Elastic constant C44, minimum optical phonon frequency, maximum zone-centre phonon frequency without LO shift and density of states near the Fermi level of crystals that contain phosphorus from calculation

In the following table you will find 11 crystals that contain phosphorus together with their elastic constant C44, minimum optical phonon frequency, maximum zone-centre phonon frequency without LO shift and density of states near the Fermi level. All of these numbers were calculated with PBEsol in the unnamed code.

```
crystal    structure  C44 (GPa)  min. optical phonon at Γ (cm⁻¹)  max. phonon at Γ, no LO shift (cm⁻¹)  DOS within 0.2 eV of the Fermi level (states/eV per atom)
In2AsP          R-3m         46                             97.5                                   210                                                       0.53
In2SbP           R3m         21                             38.7                                   293                                                       0.05
SrPdP       P6_3/mmc         33                             74.5                                   317                                                       0.60
MgZr2P3Cl     P4/mmm         30                             57.8                                   352                                                       0.32
TaNbMoP3         P-6        202                            169.7                                   396                                                       0.42
CuGePS           R3m         40                             71.9                                   398                                                       0.08
Mo2SiP         P-6m2        192                            203.4                                   451                                                       0.44
LiPbP       P4_2/mmc          4                           -138.1                                   591                                                       0.20
NbVPC            R3m        130                            218.1                                   646                                                       0.58
Al3PN2          P3m1         47                            114.1                                   691                                                       0.12
Sc2PC2        I4/mmm        104                           -245.6                                   914                                                       0.29
```

Crystals with a higher minimum optical phonon frequency mostly have a higher elastic constant C44 as well. Compare SrPdP with Sc2PC2. Although SrPdP has the higher minimum optical phonon frequency, 74.5 cm⁻¹ against -245.6 cm⁻¹, its elastic constant C44 of 33 GPa is lower than that of Sc2PC2, 104 GPa. The elastic constant C44 ranges from 4 GPa for LiPbP to 202 GPa for TaNbMoP3. Before reading the table, keep in mind that a negative frequency is my way of recording an imaginary one. If a structure shows an imaginary frequency, it is not stable in this form. Calculations of this kind do not show whether all of these crystals can be made, and some of them exist only on paper.